For 13 point defects in crystals that contain tellurium I have put together the maximum shift of a host atom and defect formation energy below. None of these numbers are measured. They come from PET-OMAD-S+D3(BJ) calculations run in UPET.

```
crystal,crystal structure,defect,max. shift of a host atom (Å),defect formation energy (eV)
W4Te3Se5,P3m1,"Se-on-W antisite (site 4 of 4), cell of 36 atoms",0.248,3.26
MgCd3Te2Se2,Pm,"Mg vacancy, cell of 31 atoms",0.514,3.16
BiSbTe2Se,R3m,"Te interstitial, cell of 36 atoms",1.586,2.15
Bi3Te2Se,P3m1,"Se vacancy (site 2 of 2), cell of 35 atoms",0.264,1.69
HgZnTe2,R3m,"Zn vacancy, cell of 27 atoms",0.474,1.58
BiSb3Te6,R3m,"Te vacancy (site 2 of 6), cell of 29 atoms",0.160,1.48
CdTe,wurtzite,"Cu interstitial, cell of 37 atoms",0.098,1.36
InSbTe2Se,–,"Te vacancy (next to 3 Sb), sheet, cell of 34 atoms",0.401,1.13
BiSb3Te4S2,R3m,"Bi-on-Te antisite (site 3 of 4), cell of 30 atoms",0.099,0.83
Sb4Te5Se,P1,"Sb-on-Te antisite (site 1 of 5), cell of 30 atoms",0.109,0.29
MgCu2GeTe4,I-4,"Cu vacancy (site 1 of 2), cell of 31 atoms",0.202,0.13
Bi6TeSe5,P3m1,"Se-on-Bi antisite (site 1 of 6), cell of 36 atoms",0.057,-0.35
Ga4Te3S,P3m1,"S-on-Te antisite (site 3 of 3), −2% biaxial strain in the (0001) plane, cell of 32 atoms",0.111,-0.85
```

The defect formation energy ranges from -0.85 eV for the S-on-Te antisite in Ga4Te3S up to 3.26 eV for the Se-on-W antisite in W4Te3Se5. There is a tendency for a larger maximum shift of a host atom to go with a higher defect formation energy. It is a tendency, not a strict rule.

Compare the Cu vacancy in MgCu2GeTe4 with the Cu interstitial in CdTe: the maximum shift of a host atom is 0.202 Å for the Cu vacancy in MgCu2GeTe4 and 0.098 Å for the Cu interstitial in CdTe, so the Cu vacancy in MgCu2GeTe4 has the larger maximum shift of a host atom. Even so, its defect formation energy of 0.13 eV is lower than the 1.36 eV of the Cu interstitial in CdTe. The Zn vacancy in HgZnTe2 and the Se-on-W antisite in W4Te3Se5 go against the trend as well. The maximum shift of a host atom of the Zn vacancy in HgZnTe2 is larger (0.474 Å compared with 0.248 Å), but its defect formation energy (1.58 eV) is lower than that of the Se-on-W antisite in W4Te3Se5 (3.26 eV). These are neutral defects, with energies given for exchange of atoms with the pure elements.